Worked example: the Debye temperatures of crystals of space group P3m1

The following table gives calculated values for the Debye temperatures of 10 crystals of space group P3m1. The calculations were carried out in tblite 0.8.0 with GFN1-xTB. The mean atomic mass is included for comparison. It is fixed by the formula and is not a computed result.

| crystal | elastic Debye temperature (K) | mean atomic mass (u) |
|---|---|---|
| In6AsP5 | 246.5 | 77 |
| AlGa4InAs6 | 260.6 | 73 |
| GaIn5P6 | 278.7 | 69 |
| Si5Sn3 | 291.4 | 62 |
| AlIn2P3 | 297.7 | 58 |
| Si3Sn | 339.6 | 51 |
| Al2AsP | 390.3 | 40 |
| GeSiC2 | 758.5 | 31 |
| Si4SnC5 | 788.4 | 29 |
| TiSi3C4 | 767.2 | 23 |

In most cases, a crystal whose Debye temperature is higher has a mean atomic mass that is lower. Not every crystal fits this picture. For Si4SnC5 the Debye temperature is 788.4 K, which is higher than the 767.2 K of TiSi3C4, but for TiSi3C4 the mean atomic mass is 23 u, and that of Si4SnC5, 29 u, is higher. Of the crystals in the table, Si4SnC5 has the highest Debye temperature, 788.4 K, and In6AsP5 has the lowest, 246.5 K.